**Calculated lattice parameter c, mean nearest-neighbour distance and density of crystals of space group C2 that contain sulfur**

The table below lists the lattice parameter c, mean nearest-neighbour distance and density of 12 crystals of space group C2 that contain sulfur, which we calculate with r2SCAN+D3(BJ) in the unnamed plane-wave code.

```
crystal      c (Å)  mean nearest-neighbour distance (Å)  density (g/cm³)
BiTeS2        6.95                                2.576             5.55
Hf3Te2Se2S2   6.54                                2.636             6.93
Zr3Te2Se2S2   6.48                                2.659             5.10
Al2In2S5O     6.41                                2.246             4.31
Sc4Se2SO3     6.39                                2.255             4.20
AlInS2O       6.30                                2.153             4.58
ScPSe2S2      6.12                                2.171             3.40
In2Cu2Se3S    5.70                                2.381             5.58
AlPSe2S2      5.58                                2.145             3.24
GaAg2BSe2S2   5.56                                2.167             5.40
In2Cu2SeS3    5.56                                2.354             5.10
GaPSe2S2      5.54                                2.147             3.73
```

BiTeS2 has the largest lattice parameter c in the table, 6.95 Å, and GaPSe2S2 has the smallest, 5.54 Å. The mean nearest-neighbour distance and the lattice parameter c largely go together: a larger mean nearest-neighbour distance usually comes with a larger lattice parameter c. In2Cu2SeS3 and AlInS2O go against this tendency: In2Cu2SeS3 has the larger mean nearest-neighbour distance (2.354 Å against 2.153 Å), yet its lattice parameter c is smaller (5.56 Å against 6.30 Å). Averaged over the 3 crystals that contain tellurium, the lattice parameter c is 6.66 Å, compared with 5.91 Å for the rest.